## Volume per atom, density and effective electron mass computed for a set of crystals that contain lithium

For 12 crystals that contain lithium, the volume per atom, density and effective electron mass were calculated with PBE in VASP and are given in the table. Unlike the other columns, the mean atomic mass is not calculated but taken from the formula.

| crystal | volume per atom (Å³) | density (g/cm³) | mean atomic mass (u) | electron mass (mₑ) |
|---|---|---|---|---|
| Li7AgAuN3 (R3m) | 11.8 | 4.640 | 33.0 | 0.21 |
| BaNa2Sr3Li2H12 (P-4m2) | 12.8 | 3.056 | 23.6 | 0.40 |
| LiGaO2 (P4_12_12) | 11.6 | 3.886 | 27.2 | 0.41 |
| LiHf2BiO6 (P4/mmm) | 13.7 | 8.090 | 66.9 | 0.46 |
| NaLiTa2O6 (Amm2) | 12.6 | 6.418 | 48.8 | 0.49 |
| RbLi3O2 (P-3m1) | 21.0 | 1.826 | 23.0 | 0.52 |
| Na2LiAg2F5 (Imm2) | 13.5 | 4.484 | 36.4 | 0.52 |
| Li2Si2O5 (Ccc2) | 11.7 | 2.371 | 16.7 | 0.55 |
| Li2WSnO6 (R3) | 10.8 | 6.363 | 41.2 | 0.76 |
| BaLiLaTeO6 (F-43m) | 13.1 | 6.414 | 50.7 | 0.87 |
| Ba2LiReO6 (Fm-3m) | 13.7 | 6.813 | 56.4 | 1.01 |
| NaLi2N3O6 (Imm2) | 11.8 | 2.046 | 14.6 | 4.29 |

In this set, the volume per atom does not follow the effective electron mass in any clear way. The largest effective electron mass in the table belongs to NaLi2N3O6, at 4.29 mₑ, and the smallest to Li7AgAuN3, at 0.21 mₑ.